## Mean nearest-neighbour distance and surface energy for a set of films that contain palladium

Here are the mean nearest-neighbour distance and surface energy for 9 films that contain palladium. All values were calculated with PBE, using the unnamed code.

```
crystal          crystal structure    film  mean nearest-neighbour distance (Å)  surface energy (J/m²)
CoNi2Pd(010)                  C2/m   5.2 Å                                 2.42                    2.0
CoPdO2(10-10)                 R-3m   6.6 Å                                 1.88                    1.8
FePd3(110)                    Pmmm   8.9 Å                                 2.65                    1.4
GdPd2P2(100)                I4/mmm   6.2 Å                                 2.47                    1.2
ZnPd(101)                   P4/mmm   4.4 Å                                 2.62                    1.1
Ag3Pd(100)                  I4/mmm   4.1 Å                                 2.78                    1.0
CuPd3Sn4(10-10)              P-3m1   3.6 Å                                 2.60                    0.8
PdBi2(010)                    C2/m   8.7 Å                                 2.79                    0.6
BaPd2BiSb(010)                Pmm2  12.2 Å                                 2.86                    0.6
```

Of all the crystals here, BaPd2BiSb(010) has the largest mean nearest-neighbour distance (2.86 Å), while CoPdO2(10-10) has the smallest (1.88 Å). As a rule, a larger mean nearest-neighbour distance goes with a lower surface energy in this table, with some exceptions. Compare FePd3(110) and CuPd3Sn4(10-10): the mean nearest-neighbour distance is larger for FePd3(110) (2.65 Å, against 2.60 Å), but the surface energy is higher (1.4 J/m², against 0.8 J/m²).